Here we have 6 films with (010) faces, and for each one the maximum atomic spin moment and work function were calculated with PBEsol, using VASP 6.6.1.

| crystal | crystal structure | film | max. spin moment of an atom (μB) | work function (eV) |
|---|---|---|---|---|
| CdCoF4(010) | Cmmm | 3.5 Å | 2.722 | 5.128 |
| MnFeCo2(010) | Imm2 | 6.0 Å | 3.304 | 4.824 |
| CoPt2Rh(010) | C2/m | 6.7 Å | 2.044 | 4.918 |
| SrFeCuO3(010) | Amm2 | 3.9 Å | 2.983 | 3.932 |
| VO2(010) | Pnma | 5.7 Å | 1.034 | 4.769 |
| FeCo(010) | P2_1/m | 7.9 Å | 2.746 | 4.948 |

Of all the crystals here, the work function is largest for CdCoF4(010) (5.128 eV) and smallest for SrFeCuO3(010) (3.932 eV). Sorting by work function leaves the maximum atomic spin moments scattered, so for this set there is no clear link between them. The mean work function is 4.568 eV for the 3 crystals that contain iron and 4.938 eV for all the rest.